### Band gaps of crystals that contain zinc

For 8 crystals that contain zinc, the table gives the band gaps. These values come from calculations with PBEsol, carried out in SIESTA. The geometry of each crystal comes from an earlier relaxation with r2SCAN. The mean atomic mass comes straight from the formula and is not an outcome of the calculations.

```
crystal,structure,mean atomic mass (u),band gap (eV)
Mg5ZnO6,C2/m,23.57,3.64
HfZn3SnO7,I4mm,50.44,0.00
Zr5ZnPb3,P6_3/mcm,127.01,0.00
ScTaZnAs,Pmmn,91.55,0.00
Zn6WMoN8,Pm,49.01,2.25
Na2HfZnO4,C2/m,44.23,3.02
LuZnCuAs2,P3m1,90.75,0.00
Ba2ZnWO6,Fm-3m,61.99,2.96
```

If we separate out the 4 crystals that contain oxygen, their mean band gap is 2.41 eV, against 0.56 eV for the rest. If we compare the band gap with the mean atomic mass, the one generally rises as the other falls, though not in every case. One exception is Ba2ZnWO6 compared with HfZn3SnO7. Although the band gap of Ba2ZnWO6 is larger, at 2.96 eV against 0.00 eV, its mean atomic mass of 61.99 u is higher than the 50.44 u of HfZn3SnO7.